**Calculated maximum gap near the Fermi level and maximum atomic spin moment for point defects in crystals that contain sulfur**

The table below lists the maximum gap near the Fermi level and maximum atomic spin moment of 11 point defects in crystals that contain sulfur. All values were calculated with LDA in CP2K. Before these calculations, the structures had been relaxed with another method, r2SCAN+D3(BJ).

| crystal | crystal structure | defect | max. gap near the Fermi level (eV) | max. spin moment of an atom (μB) |
|---|---|---|---|---|
| BiSI | Pnma | Te-doped, cell of 24 atoms | 0.96 | 0.749 |
| As2S3 | P2_1/c | Sb-doped, cell of 40 atoms | 0.89 | 0.678 |
| TiSnSe2S2 | P3m1 | Se vacancy (next to 3 Ti), cell of 23 atoms | 0.27 | 0.667 |
| Sn2SeS3 | Cm | 8.33% As | 0.40 | 0.407 |
| Cu2SO4 | Fddd | S-on-Cu antisite, cell of 28 atoms | 1.06 | 0.339 |
| Sb2S3 | Pnma | Ge-doped, cell of 40 atoms | 0.65 | 0.336 |
| SiS2 | Ibam | Sb-doped, cell of 36 atoms | 1.80 | 0.298 |
| GeS2 | Ibam | Bi-doped, cell of 36 atoms | 1.21 | 0.221 |
| GaS | R-3m | Ge-doped, cell of 28 atoms | 0.71 | 0.182 |
| Al4Se3S | P3m1 | Cd-doped, cell of 32 atoms | 0.81 | 0.167 |
| ZrSeS | P3m1 | S vacancy, cell of 26 atoms | 0.85 | 0.000 |

Among these crystals the maximum atomic spin moment is largest for Te-doped BiSI and smallest for the S vacancy in ZrSeS, with values of 0.749 μB and 0.000 μB. Sorting the table by the maximum gap near the Fermi level leaves the maximum atomic spin moment without any clear pattern.